## Computed density and c-axis Drude plasma energy across crystals of two elements

For 10 crystals of two elements, the table gives density and c-axis Drude plasma energy. The values come from r2SCAN calculations that I run in VASP. I include the mean atomic mass for comparison, but it comes straight from the formula, not from the calculations.

| crystal | mean atomic mass (u) | density (g/cm³) | c-axis Drude plasma energy (eV) |
|---|---|---|---|
| TiH2 (I4/mmm) | 16.63 | 3.9 | 3.34 |
| Ca2N (R-3m) | 31.39 | 2.2 | 0.90 |
| SrSi2 (P6/mmm) | 47.93 | 3.5 | 3.31 |
| Y2Si (R-3m) | 68.63 | 3.8 | 2.88 |
| Al2Re (P6_3/mmc) | 80.06 | 8.2 | 2.22 |
| PdRh (P4/mmm) | 104.66 | 12.1 | 7.80 |
| MgAu (P4/nmm) | 110.64 | 10.0 | 7.10 |
| In2Rh (P4/mmm) | 110.85 | 8.7 | 4.79 |
| RuOs (WC type) | 145.65 | 17.6 | 9.37 |
| RhIr (P4/mmm) | 147.56 | 17.5 | 9.85 |

I see a tendency for the c-axis Drude plasma energy to be higher in crystals whose density is higher. Al2Re and SrSi2 go against this: Al2Re has the higher density (8.2 g/cm³ against 3.5 g/cm³), yet its c-axis Drude plasma energy is lower, 2.22 eV against 3.31 eV. RhIr has the highest c-axis Drude plasma energy in the table, 9.85 eV, and Ca2N the lowest, 0.90 eV. Of the crystals in the table, 3 contain rhodium. Their mean c-axis Drude plasma energy is 7.48 eV, against 4.16 eV for the others.